My calculations with r2SCAN in the unnamed plane-wave code gave the densities of the 13 crystals that contain hafnium shown in the table. I did not calculate the mean atomic mass, since it can be worked out from the chemical formula alone.

```
crystal            mean atomic mass (u)  density (g/cm³)
HfTi3O8 (Pm)                      37.51            3.562
HfOs2 (P6_3/mmc)                 186.32           18.740
Hf3SnO8 (I-42m)                   65.18            9.651
HfNbRu2N4 (P3m1)                  66.20            8.763
HfSiGe (F222)                     93.07            9.214
Hf4VC5 (R-3m)                     82.50           11.650
HfW2SnS8 (C2/m)                   76.78            5.868
HfTaV4N6 (P3m1)                   53.94            9.460
NaHf2FeO6 (Amm2)                  53.18            6.462
ZrHf2C3 (P-3m1)                   80.71           10.566
HfTi2WO8 (Cm)                     48.84            6.340
ZrHfTi2O8 (Pm)                    41.12            3.697
Hf2NbAlN4 (I-4m2)                 66.61           10.285
```

In general I found that a higher mean atomic mass goes together with a higher density, but not in every case. An example that breaks the pattern is HfW2SnS8 compared with HfTaV4N6. Its mean atomic mass (76.78 u) is higher than that of HfTaV4N6 (53.94 u), and still its density (5.868 g/cm³) is lower than the 9.460 g/cm³ of HfTaV4N6.

Density is the mean atomic mass divided by the volume per atom. For HfW2SnS8 the volume per atom is 21.73 Å³, and for HfTaV4N6 it is 9.47 Å³. This is why HfW2SnS8 is less dense than HfTaV4N6, even though its atoms are heavier. Likewise, HfSiGe has a higher mean atomic mass than Hf2NbAlN4 (93.07 u and 66.61 u), while the density I calculated for HfSiGe, 9.214 g/cm³, is lower than the 10.285 g/cm³ I got for Hf2NbAlN4. The lower density of HfSiGe compared with Hf2NbAlN4 comes from the larger room its atoms take up, 16.77 Å³ per atom against 10.75 Å³. This more than makes up for its heavier atoms, since density is mean atomic mass over volume per atom. At the top of the range for density is HfOs2 with 18.740 g/cm³, and at the bottom is HfTi3O8 with 3.562 g/cm³.

Whether all of these crystals can be made is not something calculations of this kind can show, and some are known only on paper.